### Density and volume per atom for crystals that contain antimony

We calculated the density and volume per atom of 8 crystals that contain antimony. The method was HSE06+D3, and the program was VASP 6.6.1. The results are in the table. No calculation was needed for the mean atomic mass. The formula fixed it.

| crystal | density (g/cm³) | volume per atom (Å³) | mean atomic mass (u) |
|---|---|---|---|
| Bi3SbS8 (Cm) | 5.8 | 24.120 | 84 |
| BiSbS4 (P1) | 5.2 | 24.366 | 76 |
| Sc3SbTe4Se2 (Pm) | 5.4 | 28.498 | 92 |
| Sb2Te2Se (R-3m) | 6.3 | 30.397 | 116 |
| Sb5As3Se12 (Pm) | 5.5 | 26.729 | 89 |
| AlSbCl6 (C2/m) | 2.3 | 32.224 | 45 |
| GeSbTe3 (R-3) | 5.9 | 32.704 | 115 |
| Bi3SbTe4Se2 (Pm) | 7.3 | 32.091 | 142 |

A higher mean atomic mass generally went with a higher density. This was a tendency, not a strict rule. An exception appeared with Sc3SbTe4Se2. Its mean atomic mass of 92 u exceeded the 84 u of Bi3SbS8. Its density of 5.4 g/cm³ was nonetheless lower than that of Bi3SbS8, which was 5.8 g/cm³. Why was Sc3SbTe4Se2 less dense than Bi3SbS8 despite its heavier atoms? Its atoms took up more room, 28.498 Å³ against 24.120 Å³. Density is mean atomic mass divided by volume per atom, so the volume settled it. Among the crystals that contain tellurium, 4 in all, the density averaged 6.2 g/cm³. The remaining crystals averaged 4.7 g/cm³. Bi3SbTe4Se2 had the highest density in the table, 7.3 g/cm³. AlSbCl6 had the lowest, 2.3 g/cm³.